The table lists the formation energy and lattice parameter a of 14 crystals of the NiAs type, calculated with PBE in CP2K. The formula alone fixes the mean atomic mass, so it is not a calculated result.

| crystal | mean atomic mass (u) | formation energy (eV/atom) | a (Å) |
|---|---|---|---|
| TiS | 40 | -1.4819 | 3.26 |
| LuTe | 151 | -1.1170 | 4.08 |
| BAs | 43 | 1.0049 | 3.28 |
| TaP | 106 | -0.9179 | 3.29 |
| InP | 73 | 0.0819 | 3.89 |
| CrTe | 90 | -0.1018 | 4.16 |
| ZrGe | 82 | -0.5789 | 3.83 |
| NiAs | 67 | -0.2567 | 3.66 |
| InTe | 121 | -0.2865 | 4.35 |
| SnBi | 164 | 0.0902 | 4.42 |
| NiGe | 66 | -0.2623 | 3.66 |
| InS | 73 | -0.3548 | 3.89 |
| NiTe | 93 | -0.1206 | 4.06 |
| NbC | 52 | -0.4917 | 3.14 |

The table shows a tendency for the mean atomic mass to increase with the lattice parameter a. Compare InP with TaP: InP has the larger lattice parameter a (3.89 Å versus 3.29 Å) but the lower mean atomic mass (73 u versus 106 u). Averaged over the 4 crystals that contain tellurium, the lattice parameter a is 4.16 Å. The remaining crystals average 3.63 Å. The lattice parameter a peaks at 4.42 Å for SnBi and bottoms out at 3.14 Å for NbC. LuTe and NiTe match closely in lattice parameter a, 4.08 Å against 4.06 Å, but not in mean atomic mass, 151 u against 93 u.